Listed below are 15 point defects in crystals that contain zinc with their change in volume per atom and distance to the site's neighbours. These are calculated values, obtained with PBEsol in the unnamed plane-wave code.

```
crystal       crystal structure                                                              defect  change in volume (%)  mean distance to neighbours (Å)
Mg2Zn3S5                    R3m                                           N-doped, cell of 30 atoms                 -3.47                           1.9873
ZnSnSb2                   I-42d                                           S-doped, cell of 32 atoms                 -1.43                           2.5608
Zn3Ni3Ge2                  Pmm2                                                            12.5% Si                 -0.64                           2.5666
MgZn4O5                    C2/m                                          Ni-doped, cell of 30 atoms                 -0.57                           2.1075
Cu2ZnSnS4                 I-42m                                                            12.5% Hf                 -0.16                           2.4055
Zn4Hg2Te3Se3               P3m1                                          Bi-doped, cell of 36 atoms                  0.00                           2.6564
ZnSiO3                     Imm2                                           N-doped, cell of 50 atoms                  0.35                           1.9482
KZn2BBr2O3                  R32                                           S-doped, cell of 36 atoms                  0.40                           1.8600
ZnAl2O4                  spinel                                          Ga-doped, cell of 56 atoms                  0.59                           1.9831
ZnCuS2                     P3m1  Au-doped, +2% biaxial strain in the (0001) plane, cell of 36 atoms                  0.78                           2.4160
Zn5HgTe5Se                 P3m1                                          Ga-doped, cell of 36 atoms                  0.97                           2.7002
Sc4Zn2CuIr                 R-3m                                           Y-doped, cell of 32 atoms                  1.37                           2.9030
Cu2ZnSnSe4                  I-4                                                              10% Cd                  2.29                           2.6206
Mg3ZnO4                    Pmmm                                                            8.33% In                  4.49                           2.2066
ZnCdO2                     R-3m                                                            7.14% Cl                  5.69                           2.5591
```

I see no clear relation between the change in volume per atom and the distance to the site's neighbours in this table. The distance to the site's neighbours is largest for Y-doped Sc4Zn2CuIr and smallest for S-doped KZn2BBr2O3, at 2.9030 Å and 1.8600 Å. Averaged over the 6 crystals that contain oxygen, the distance to the site's neighbours is 2.1107 Å. For the remaining crystals it is 2.5352 Å.